The table lists the minimum direct gap, electron affinity and ionisation energy of 9 films with (110) faces, which I calculated with HSE06@PBE in GPAW. The geometries used here had been relaxed with PBEsol in advance.

| crystal | crystal structure | film | minimum direct gap (eV) | electron affinity (eV) | ionisation energy (eV) |
|---|---|---|---|---|---|
| CsCl(110) | CsCl type | 5.8 Å | 5.594 | 0.867 | 6.5 |
| PbTe(110) | rock salt | 11.4 Å | 0.660 | 4.110 | 4.7 |
| C(110) | diamond | 10.1 Å, H-capped | 2.833 | 0.802 | 3.6 |
| HfSiO4(110) | F-43m | 5.8 Å | 2.702 | 3.953 | 6.7 |
| HfSnS4(110) | Imma | 10.2 Å | 1.981 | 4.857 | 6.8 |
| SnSeS(110) | Imma | 10.6 Å | 1.312 | 5.048 | 6.4 |
| MgSiP2(110) | I-42d | 16.2 Å | 1.907 | 4.042 | 5.9 |
| LiInSe2(110) | I-42d | 4.2 Å | 3.294 | 3.405 | 6.5 |
| GeSe2(110) | I-42d | 6.1 Å | 2.019 | 4.082 | 6.0 |

The largest minimum direct gap I found is that of CsCl(110) (5.594 eV). The smallest minimum direct gap is that of PbTe(110) (0.660 eV). Most crystals with a larger electron affinity have a smaller minimum direct gap. Compared with C(110), CsCl(110) has a larger electron affinity (0.867 eV against 0.802 eV) and still a minimum direct gap that is larger (5.594 eV against 2.833 eV).